**Calculated mean nearest-neighbour distance and density of crystals that contain bismuth**

We calculated the mean nearest-neighbour distance and density for 10 crystals that contain bismuth using SCAN+rVV10 in VASP, and the results are gathered in the table. The mean atomic mass in the table is taken from the formula, not from the calculations.

| crystal | structure | mean atomic mass (u) | mean nearest-neighbour distance (Å) | density (g/cm³) |
|---|---|---|---|---|
| InBiS3 | R3m | 84.00 | 2.659 | 5.8 |
| In2BiP | P-4m2 | 117.40 | 2.665 | 6.3 |
| InBiTeS2 | Pm | 103.10 | 2.711 | 6.4 |
| In2Bi2Te3S3 | Pm | 112.66 | 2.748 | 6.5 |
| InBi | zinc blende | 161.90 | 2.891 | 7.2 |
| InBiTe3 | Cm | 141.32 | 2.993 | 7.1 |
| InBiTe3 | R3m | 141.32 | 2.999 | 7.1 |
| Bi2Te2S | R-3m | 141.04 | 3.014 | 7.4 |
| Bi2Te2Se | R-3m | 150.43 | 3.053 | 7.7 |
| BiSbTe3 | P2/m | 142.71 | 3.055 | 7.1 |

- Crystals with a higher density tend to have a larger mean nearest-neighbour distance as well, though the trend has exceptions.
- A case that breaks the pattern is InBi. Its density of 7.2 g/cm³ is higher than the 7.1 g/cm³ of InBiTe3 (R3m), and yet its mean nearest-neighbour distance, at 2.891 Å, is smaller than the 2.999 Å of InBiTe3 (R3m).
- At 3.055 Å, BiSbTe3 tops the table in mean nearest-neighbour distance, while InBiS3 sits at the bottom with 2.659 Å.